**Films that contain silicon: work function and density of states near the Fermi level**

This table collects 7 films that contain silicon together with their work function and density of states near the Fermi level. The values come from calculations with PW91, run in SIESTA 5.4.2. Before these calculations, the crystal structures had been relaxed with a different method, PBE.

| crystal | crystal structure | film | work function (eV) | DOS within 0.2 eV of the Fermi level (states/eV per atom) |
|---|---|---|---|---|
| NiRuSi4(101) | P4/mmm | 9.6 Å | 4.941 | 0.542 |
| PdSi(100) | Pnma | 8.4 Å | 4.761 | 0.347 |
| Ni2SiGe(100) | P2_1 | 4.7 Å | 4.472 | 0.413 |
| TiNiSi(010) | Pnma | 7.3 Å | 4.166 | 1.032 |
| TiNbSi2(100) | Immm | 7.1 Å | 3.733 | 0.660 |
| Zr2SiGe(010) | P2_1/m | 3.9 Å | 3.646 | 0.698 |
| TiSi(100) | – | 7 Å, Ti at the surface | 3.637 | 0.719 |

- The work function runs from 3.637 eV for TiSi(100) up to 4.941 eV for NiRuSi4(101).
- Crystals with a larger work function mostly have a lower density of states near the Fermi level.
- Here is one case that does not fit: the work function is 4.166 eV for TiNiSi(010) and 3.646 eV for Zr2SiGe(010), while the density of states near the Fermi level is 1.032 states/eV per atom for TiNiSi(010) and 0.698 states/eV per atom for Zr2SiGe(010), so TiNiSi(010) has the higher density of states near the Fermi level of the two.
- We can split the table into two groups: 3 crystals that contain titanium, with a mean work function of 3.845 eV, and the rest, with a mean of 4.455 eV.